This section looks at 6 crystals that contain nitrogen. For each of them, the bulk modulus and elastic constant C33 were calculated with PET-MAD-S 1.6, using UPET.

```
crystal            bulk modulus (GPa)  C33 (GPa)
Ga2SbAsN2 (P3m1)                   85        138
Zr2RuN (P6_3/mmc)                 192        368
TiTaNb2N4 (R3m)                   247        369
Zr3Si3N8 (R-3m)                   246        478
Zr2TaNbN4 (P-6m2)                 239        534
NbN (I4_1md)                      298        542
```

Among these crystals, the elastic constant C33 is highest for NbN (542 GPa) and lowest for Ga2SbAsN2 (138 GPa). Crystals with a higher elastic constant C33 mostly have a higher bulk modulus as well, although this is a tendency and not a strict rule. Zr2TaNbN4 and TiTaNb2N4 go against this tendency. Zr2TaNbN4 has the higher elastic constant C33 of the two (534 GPa against 369 GPa), but its bulk modulus (239 GPa) is lower than that of TiTaNb2N4 (247 GPa). The 3 crystals that contain niobium have a mean elastic constant C33 of 482 GPa, while the others have a mean elastic constant C33 of 328 GPa.